Density, formation energy and maximum atomic spin moment of crystals of space group Pm: calculated values

This exercise uses calculated data for 8 crystals of space group Pm. The table gives density, formation energy and maximum atomic spin moment, obtained with PBEsol in VASP 6.6.1.

| crystal | density (g/cm³) | formation energy (eV/atom) | max. spin moment of an atom (μB) |
|---|---|---|---|
| FeCoNiPd | 9.847 | 0.03 | 2.7 |
| Hf3Ti2CrN6 | 10.368 | -1.70 | 1.9 |
| Co6NiRu | 9.857 | 0.09 | 1.7 |
| CoNi5Cu2 | 9.395 | 0.03 | 1.6 |
| CoPd3Pt2Si3 | 11.461 | -0.61 | 0.9 |
| HfTiCr2N2 | 8.833 | -0.95 | 0.6 |
| ZrIrMo2Si4 | 8.321 | -0.45 | 0.4 |
| Co4Si3Ge | 7.005 | -0.53 | 0.2 |

- The density ranges from 7.005 g/cm³ for Co4Si3Ge to 11.461 g/cm³ for CoPd3Pt2Si3. So CoPd3Pt2Si3 has the highest value, and Co4Si3Ge has the lowest.
- Next we compare the density with the maximum atomic spin moment. Crystals with a higher density mostly have a larger maximum atomic spin moment as well.
- CoPd3Pt2Si3 and FeCoNiPd run against this tendency. Although CoPd3Pt2Si3 has the higher density (11.461 g/cm³, compared with 9.847 g/cm³ for FeCoNiPd), its maximum atomic spin moment of 0.9 μB is smaller than the 2.7 μB of FeCoNiPd.
- Two crystals can match in the density and still differ in the maximum atomic spin moment. For FeCoNiPd and Co6NiRu the densities are 9.847 g/cm³ and 9.857 g/cm³. The maximum atomic spin moments are 2.7 μB and 1.7 μB.